# Calculated ionisation energy and band gap of films with (001) faces that contain silicon

Below are the ionisation energy and band gap of 9 films with (001) faces that contain silicon. All values come from calculations with PBE in GPAW. These calculations use structures that had already been relaxed with PBEsol.

| crystal | crystal structure | film | ionisation energy (eV) | band gap (eV) |
|---|---|---|---|---|
| NaSi2(001) | P4_132 | 6.4 Å | 4.1 | 0.213 |
| Si3Ge(001) | P2/m | 20.1 Å, H-capped | 4.2 | 0.646 |
| SiGeSn(001) | C2/m | 10.6 Å, H-capped | 4.6 | 0.904 |
| Si(001) | diamond | 8.2 Å, H-capped | 5.1 | 1.567 |
| Si5Se2O8(001) | – | 9 Å, Se at the surface | 6.5 | 2.419 |
| ZnSiO3(001) | C2/m | 11.0 Å | 7.6 | 2.931 |
| Si5S2O8(001) | – | 9 Å, S at the surface | 7.1 | 2.932 |
| SiGeO4(001) | P2_1 | 14.1 Å | 8.1 | 2.946 |
| SiO2(001) | P4_12_12 | 5.3 Å | 7.7 | 3.533 |

- With 8.1 eV, the ionisation energy of SiGeO4(001) is the highest in the table. The ionisation energy of NaSi2(001), 4.1 eV, is the lowest.
- The band gap mostly follows the ionisation energy: crystals with a higher ionisation energy generally show a larger band gap.
- The trend does not hold for ZnSiO3(001) and Si5S2O8(001). Although ZnSiO3(001) has the higher ionisation energy, 7.6 eV compared with 7.1 eV, its band gap of 2.931 eV is smaller than that of Si5S2O8(001), 2.932 eV.
- If we take only the 5 crystals that contain oxygen, the mean ionisation energy is 7.4 eV. The crystals outside this group give a mean of 4.5 eV.